### Calculated change in volume per atom, distance to the site's neighbours and substitution energy of sulfur-doped crystals

This table covers 10 sulfur-doped crystals. For each one it gives the change in volume per atom, distance to the site's neighbours and substitution energy. We calculated these with PET-MAD-S 1.6, using UPET.

```
crystal,crystal structure,defect,change in volume (%),mean distance to neighbours (Å),substitution energy (eV)
InAlSb2,R3m,"S-doped, cell of 28 atoms",-1.87,2.6141,-0.26
Ga3Sb2As,P3m1,"S-doped, cell of 24 atoms",-1.72,2.5511,-0.22
MgAgSb,half-Heusler,"S-doped, cell of 24 atoms",-1.21,2.7898,0.08
Ga2InSb3,P3m1,"S-doped, cell of 24 atoms",-0.99,2.6635,0.14
Se,Pm-3m,"S-doped, cell of 64 atoms",-0.31,2.8011,0.66
AlP,NiAs type,"S-doped, cell of 48 atoms",-0.20,2.5717,-1.49
MoP,WC type,"S-doped, cell of 36 atoms",0.06,2.4542,0.49
Ga3SbP2,P3m1,"S-doped, cell of 36 atoms",0.57,2.5273,0.09
ZrN,rock salt,"S-doped, cell of 32 atoms",2.93,2.4707,2.08
Ti2N,I4_1/amd,"S-doped, cell of 30 atoms",3.36,2.2628,2.56
```

The substitution energy and the change in volume per atom tend to rise together. A crystal with a higher substitution energy usually has a larger change in volume per atom too. S-doped MgAgSb and S-doped AlP go against this trend. The substitution energy of S-doped MgAgSb is higher (0.08 eV against -1.49 eV). But its change in volume per atom is smaller (-1.21 % against -0.20 %).

The defects carry no charge. Their energies count atoms as exchanged with the pure elements.